### Table of lattice parameter a, transverse speed of sound, density and Poisson's ratio for crystals of space group P4/m

Calculations with PET-MAD-S 1.6, performed in UPET, provide the lattice parameter a, transverse speed of sound, density and Poisson's ratio of the 7 crystals of space group P4/m shown below. From calculations alone, it cannot be told whether all of these crystals can be made, and a number of them exist only on paper.

```json
[
  {"crystal": "Cs2GePbI6", "a (Å)": 8.53, "transverse speed of sound (km/s)": 1.334, "density (g/cm³)": 4.736, "Poisson's ratio": 0.2879},
  {"crystal": "Na2CuSbI6", "a (Å)": 7.88, "transverse speed of sound (km/s)": 1.224, "density (g/cm³)": 4.508, "Poisson's ratio": 0.3725},
  {"crystal": "Hf5TiSi4", "a (Å)": 6.88, "transverse speed of sound (km/s)": 3.077, "density (g/cm³)": 9.980, "Poisson's ratio": 0.2039},
  {"crystal": "HfTi5Si4", "a (Å)": 6.75, "transverse speed of sound (km/s)": 4.091, "density (g/cm³)": 5.620, "Poisson's ratio": 0.2020},
  {"crystal": "LuYP4C4", "a (Å)": 6.73, "transverse speed of sound (km/s)": 2.701, "density (g/cm³)": 4.577, "Poisson's ratio": 0.2918},
  {"crystal": "LaYB4C4", "a (Å)": 5.36, "transverse speed of sound (km/s)": 4.420, "density (g/cm³)": 4.813, "Poisson's ratio": 0.2447},
  {"crystal": "LuYB4C4", "a (Å)": 5.33, "transverse speed of sound (km/s)": 4.158, "density (g/cm³)": 5.882, "Poisson's ratio": 0.2405}
]
```

At 4.420 km/s, LaYB4C4 has the highest transverse speed of sound in the table, and Na2CuSbI6, at 1.224 km/s, has the lowest. A larger lattice parameter a tends to go with a lower transverse speed of sound, although the relation is not strict. Against this tendency, the transverse speed of sound of Cs2GePbI6 is higher than that of Na2CuSbI6, 1.334 km/s as opposed to 1.224 km/s, even though Cs2GePbI6 has the larger lattice parameter a of the two (8.53 Å as opposed to 7.88 Å). In terms of lattice parameter a, HfTi5Si4 (6.75 Å) and LuYP4C4 (6.73 Å) are almost indistinguishable. Their transverse speed of sound, however, is 4.091 km/s and 2.701 km/s respectively.